## Volume per atom, density and formation energy for a set of crystals of space group Pm

Here we give the volume per atom, density and formation energy of 16 crystals of space group Pm. The values come from rev-vdW-DF2 calculations in VASP. The mean atomic mass needs no calculation. The formula fixes it.

```
crystal	mean atomic mass (u)	volume per atom (Å³)	density (g/cm³)	formation energy (eV/atom)
Mg2ZnGe3O6	35.7	13.4	4.420	-1.70
NbMo3SeS7	57.0	18.4	5.141	-1.03
W3MoSe4S4	91.0	19.3	7.841	-0.78
Cu2Ge2TeSe3	79.6	20.4	6.492	-0.11
TiMoTeSe2S	76.9	21.7	5.893	-0.80
W4As4IBr3	116.8	21.9	8.858	0.02
Ti2Sn2Se3S5	60.9	22.3	4.527	-0.83
WAsI	128.6	23.4	9.112	0.13
PtMoTe2Se2	117.4	23.6	8.271	-0.19
WMoTe3S	115.8	23.7	8.105	-0.34
WMoCl4O4	48.6	23.8	3.388	-1.68
WMo3Te6SeS	112.4	23.9	7.801	-0.34
Sn4Te5S3	100.8	28.3	5.909	-0.21
Hg3SnTeSe3	135.6	29.5	7.630	-0.10
Pb4TeSe2S	143.3	30.4	7.834	-0.52
In2BiSbTe6	132.6	32.5	6.770	-0.21
```

As a rule, the volume per atom is larger where the mean atomic mass is higher. The rule does not always hold. Compare W3MoSe4S4 and WMoCl4O4: mean atomic mass 91.0 u and 48.6 u, volume per atom 19.3 Å³ and 23.8 Å³. Here the crystal with the higher mean atomic mass has the smaller volume per atom, against the trend.

Compare WAsI with Sn4Te5S3 as well. Their mean atomic masses are 128.6 u and 100.8 u, so the mean atomic mass of WAsI is higher. Their volumes per atom are 23.4 Å³ and 28.3 Å³. The volume per atom of WAsI is thus smaller, which again goes against the trend. Of all crystals here, In2BiSbTe6 has the largest volume per atom. Its value is 32.5 Å³. The smallest volume per atom belongs to Mg2ZnGe3O6, with 13.4 Å³.